Here are the maximum atomic spin moment and density of states near the Fermi level of 12 sheets that contain vanadium. None of these values is taken from experiment: each comes from my own LDA calculation in GPAW. I took the crystal structures from earlier relaxations with PBE+D3(BJ).

| crystal | form | max. spin moment of an atom (μB) | DOS within 0.2 eV of the Fermi level (states/eV per atom) |
|---|---|---|---|
| VRhGe2Te6 | single layer | 1.82 | 0.6 |
| Hf2VSe6 | single layer | 1.07 | 0.5 |
| ZrVTe2Se2 | 2 layers | 1.06 | 0.6 |
| TiVTe2Se2 | single layer | 0.96 | 0.7 |
| TaVSnS6 | 2 layers | 0.88 | 0.5 |
| VPtSe3S | 2 layers | 0.85 | 0.5 |
| VAsBr | turned 180°, As over a hollow | 0.46 | 1.0 |
| NbVSnS6 | single layer | 0.41 | 0.5 |
| VS2 | parallel, S over a hollow | 0.14 | 0.9 |
| VTe2 | 3 layers | 0.06 | 0.9 |
| VSnSe4 | single layer | 0.04 | 0.4 |
| VSe2 | 4 layers | 0.00 | 0.8 |

Knowing the maximum atomic spin moment of a crystal in this table tells me little about its density of states near the Fermi level. Split into two groups, the table gives a mean maximum atomic spin moment of 0.97 μB for the 4 crystals that contain tellurium and 0.48 μB for all others. In this table VRhGe2Te6 has the largest maximum atomic spin moment, 1.82 μB, and VSe2 the smallest, 0.00 μB.